## Ionisation energy, electron affinity and band gap, computed for films with (010) faces

Here are 10 films with (010) faces, and for each one we've got the ionisation energy, electron affinity and band gap, computed with LDA using GPAW 26.7.0. The structures themselves were relaxed beforehand with PBEsol.

\begin{tabular}{lrrrrr}
\hline
crystal & crystal structure & film & ionisation energy (eV) & electron affinity (eV) & band gap (eV) \\
\hline
NaHO(010) & P2\_1/m & 6.7 Å & 4.397 & 1.8 & 2.64 \\
Li4TaAlO6(010) & Amm2 & 15.5 Å & 5.374 & 2.3 & 3.09 \\
ScAlN2(010) & Pmmn & 8.7 Å & 4.296 & 3.3 & 1.01 \\
AgBiO2(010) & C2/m & 3.5 Å & 5.140 & 3.3 & 1.85 \\
Ga3InSb2AsP(010) & Cm & 10.5 Å & 4.889 & 4.2 & 0.70 \\
AlIn2P3(010) & Cc & 12.2 Å & 5.490 & 4.3 & 1.16 \\
As2Te2S(010) & Cm & 3.9 Å & 5.564 & 4.4 & 1.19 \\
SnS(010) & Pnma & 6.0 Å & 5.166 & 4.5 & 0.69 \\
TiO2(010) & Pbca & 4.6 Å & 8.406 & 5.2 & 3.24 \\
Ga3AsP2(010) & Cm & 5.8 Å & 5.496 & 5.2 & 0.30 \\
\hline
\end{tabular}

Take the 4 crystals that contain oxygen: mean electron affinity 3.1 eV. The others: mean electron affinity 4.3 eV. There's a general trend here: the larger the electron affinity, the higher the ionisation energy, more or less.

It doesn't hold for Ga3InSb2AsP(010) compared with Li4TaAlO6(010). Its electron affinity is larger (4.2 eV against 2.3 eV), yet its ionisation energy, at 4.889 eV, is lower than that of Li4TaAlO6(010), at 5.374 eV. Compare SnS(010) with AlIn2P3(010) as well: SnS(010) has a larger electron affinity, 4.5 eV against 4.3 eV, and still its ionisation energy of 5.166 eV is lower than the 5.490 eV we get for AlIn2P3(010).